Calculated values of the volume per atom and density are presented for 8 crystals of space group P3m1. The calculations were carried out with UPET 0.3.1 at the PET-MAD-S 1.6 level. Unlike the other columns, the mean atomic mass is determined by the formula and not by calculation.

```
crystal      volume per atom (Å³)  density (g/cm³)  mean atomic mass (u)
Cr4Mo4CN7                    9.12             7.99                  43.9
Si4Sn3C5                    14.71             4.97                  44.0
Na2Li2TeSe3                 23.70             3.72                  53.0
AlB2Sb3                     21.48             5.33                  69.0
AlBSb2                      23.49             4.97                  70.3
AlGaInAs3                   24.70             4.89                  72.7
In3Ag7                      19.57             9.33                 110.0
ZnCd3Hg2Te6                 34.20             6.35                 130.8
```

ZnCd3Hg2Te6 shows the largest volume per atom of the set (34.20 Å³). At the other end lies Cr4Mo4CN7, with 9.12 Å³. On the whole, the data show a positive tendency, with a higher mean atomic mass mostly found alongside a larger volume per atom. Comparing Na2Li2TeSe3 with In3Ag7 illustrates a departure from the trend. With a volume per atom of 23.70 Å³ against 19.57 Å³, Na2Li2TeSe3 might be expected to follow the pattern, yet its mean atomic mass of 53.0 u is lower than the 110.0 u found for In3Ag7.